This table gives calculated band gap, mean nearest-neighbour distance and formation energy for 17 crystals that contain nitrogen. All values come from LDA calculations that we run in GPAW.

| crystal | structure | band gap (eV) | mean nearest-neighbour distance (Å) | formation energy (eV/atom) |
|---|---|---|---|---|
| GaN | P4_2/mnm | 1.96 | 1.929 | −0.649 |
| CuSbN2 | I-42d | 0.00 | 2.015 | 0.332 |
| Cu2IN | I-4m2 | 0.00 | 2.009 | 0.188 |
| GaBSbN | P-6m2 | 0.00 | 2.003 | 0.554 |
| GaN | rock salt | 0.48 | 2.104 | −0.362 |
| NaSnN | P6_3mc | 1.22 | 2.264 | −0.289 |
| Y5GaN6 | P-6m2 | 1.05 | 2.228 | −1.621 |
| Al3BP2N2 | P-4m2 | 0.19 | 1.942 | −0.885 |
| ZnSnN2 | R-3m | 0.73 | 2.196 | −0.001 |
| TiW2N3 | P-6m2 | 0.00 | 2.128 | −1.132 |
| Al3RhN | Pm-3m | 0.00 | 2.110 | −0.601 |
| ZrNbN2 | P3m1 | 0.00 | 2.011 | −1.322 |
| Nb2MoN3 | P-6m2 | 0.00 | 2.174 | −1.293 |
| BN | P-6m2 | 4.20 | 1.437 | −1.509 |
| TiTa2N3 | P-6m2 | 0.00 | 2.166 | −1.660 |
| Ta3Al3N8 | P-6 | 0.66 | 1.857 | −1.281 |
| VN | rock salt | 0.00 | 2.023 | −1.373 |

For this set of crystals, knowing the band gap tells us little about the formation energy. GaBSbN has the highest formation energy in the table (0.554 eV/atom), and TiTa2N3 has the lowest formation energy (−1.660 eV/atom).